# Crystals that contain sulfur: minimum direct gap, volume per atom and density

For 18 crystals that contain sulfur, minimum direct gap, volume per atom and density as calculated with HSE06+D3 using VASP. The mean atomic mass is not a calculated result. It follows from the formula.

| crystal | minimum direct gap (eV) | volume per atom (Å³) | mean atomic mass (u) | density (g/cm³) |
|---|---|---|---|---|
| H6C8S (P2_1) | 3.6 | 10.6 | 8.9 | 1.401 |
| H5C5SN3 (P-1) | 3.1 | 10.9 | 9.9 | 1.519 |
| H5C9SClO (P-1) | 2.1 | 11.5 | 11.6 | 1.669 |
| H2C5S2N2 (P2_1/c) | 2.5 | 13.5 | 14.0 | 1.730 |
| H2C10SO2F4 (P-1) | 4.3 | 12.1 | 13.8 | 1.894 |
| AlS (P6_3/mmc) | 3.3 | 22.1 | 29.5 | 2.223 |
| AlSnPS (P3m1) | 1.8 | 24.7 | 52.2 | 3.501 |
| Zr3SeS5 (R3) | 2.1 | 23.7 | 57.0 | 3.992 |
| Mg2Ga2Te2S3 (P-3m1) | 2.9 | 23.9 | 59.9 | 4.167 |
| Ga8Se5S3 (P3m1) | 2.1 | 24.0 | 65.6 | 4.541 |
| Sn4TeS7 (P3m1) | 1.6 | 24.9 | 68.9 | 4.600 |
| Zr2PtS6 (P-31m) | 2.3 | 22.2 | 63.3 | 4.733 |
| Hf2Sn2SeS7 (P3m1) | 2.1 | 23.5 | 74.8 | 5.290 |
| ZrHf4S10 (C2/m) | 1.9 | 22.8 | 75.1 | 5.455 |
| InBi3S6 (R3m) | 1.6 | 25.4 | 93.4 | 6.099 |
| Hf2TiSe4S2 (C2/m) | 1.0 | 23.5 | 87.2 | 6.152 |
| PdPt3S8 (R-3m) | 1.4 | 19.7 | 79.0 | 6.667 |
| Bi6Te3Se4S2 (Cm) | 1.6 | 30.4 | 134.4 | 7.346 |

Mostly, a crystal with a higher mean atomic mass also has a larger volume per atom. Against the trend, PdPt3S8 has a higher mean atomic mass than AlSnPS, 79.0 u against 52.2 u, while its volume per atom of 19.7 Å³ is smaller than the 24.7 Å³ of AlSnPS. A further exception: although the mean atomic mass of ZrHf4S10 (75.1 u) is higher than that of Mg2Ga2Te2S3 (59.9 u), the volume per atom of ZrHf4S10 (22.8 Å³) is smaller than that of Mg2Ga2Te2S3 (23.9 Å³). Of all entries, Bi6Te3Se4S2 has the largest volume per atom and H6C8S the smallest volume per atom, with 30.4 Å³ and 10.6 Å³. Crystals that contain carbon (5 of them) average 11.7 Å³ in volume per atom, against 23.9 Å³ for the others.